Table of elastic constant C33, elastic constant C13 and minimum direct gap for crystals of space group P4_2/mnm

The table below lists the elastic constant C33, elastic constant C13 and minimum direct gap I have calculated so far for 6 crystals of space group P4_2/mnm, using r2SCAN in VASP.

```
crystal  C33 (GPa)  C13 (GPa)  minimum direct gap (eV)
CdO         164.33     101.98                      0.2
MgO         223.92     102.97                      4.2
BeO         482.42     111.58                      8.1
MgSb2O6     419.53     122.15                      2.0
SnO2        451.91     159.43                      1.7
HfO2        507.51     160.30                      4.5
```

BeO comes out with the largest minimum direct gap in the table, 8.1 eV, while the smallest minimum direct gap, 0.2 eV, belongs to CdO. On the whole, a higher elastic constant C33 is mostly found in the crystals whose minimum direct gap is larger. The trend fails for MgO and SnO2. MgO leads in minimum direct gap, 4.2 eV to 1.7 eV, and yet its elastic constant C33 of 223.92 GPa is lower than the 451.91 GPa of SnO2.